**Films with (010) faces: mean nearest-neighbour distance and surface energy**

The mean nearest-neighbour distance and surface energy of 16 films with (010) faces were obtained from PET-MAD-S 1.6 calculations run in UPET 0.3.1, and the results are tabulated here.

| crystal | crystal structure | film | mean nearest-neighbour distance (Å) | surface energy (J/m²) |
|---|---|---|---|---|
| Fe2SiP(010) | Pmc2_1 | 17.7 Å | 2.204 | 3.617 |
| TaNb5P6(010) | Imm2 | 5.0 Å | 2.457 | 2.746 |
| NiPtSi2(010) | Pmc2_1 | 17.3 Å | 2.314 | 2.370 |
| TaNbP4(010) | Cm | 8.1 Å | 2.405 | 2.050 |
| YPt(010) | Pnma | 9.0 Å | 2.842 | 1.431 |
| Mg2PdPt(010) | C2/m | 9.0 Å | 2.629 | 1.275 |
| Si3Ge3SnC(010) | Cm | 9.6 Å | 2.158 | 1.232 |
| Si2GeC(010) | Cm | 8.5 Å | 1.986 | 1.143 |
| Mg2Cu(010) | Fddd | 6.7 Å | 2.603 | 1.128 |
| NbSn2(010) | Fddd | 5.0 Å | 2.757 | 1.092 |
| CuAuSn2(010) | Imm2 | 15.7 Å | 2.633 | 1.049 |
| LiC(010) | Immm | 12.0 Å | 1.722 | 0.954 |
| VRuO4(010) | Cmmm | 10.0 Å | 1.860 | 0.878 |
| GaAlAs2(010) | Cm | 10.1 Å | 2.439 | 0.771 |
| Al2CdSnSb4(010) | Cm | 9.0 Å | 2.690 | 0.537 |
| SnPb2TeSe2(010) | Imm2 | 12.4 Å | 2.863 | 0.113 |

Of the crystals in the table, SnPb2TeSe2(010) had the largest mean nearest-neighbour distance, at 2.863 Å, and LiC(010) the smallest, at 1.722 Å. Within this table, no clear connection was found between the surface energy of a crystal and its mean nearest-neighbour distance. Si2GeC(010) and Mg2Cu(010) had nearly the same surface energy, 1.143 J/m² and 1.128 J/m², but clearly different mean nearest-neighbour distances, 1.986 Å and 2.603 Å.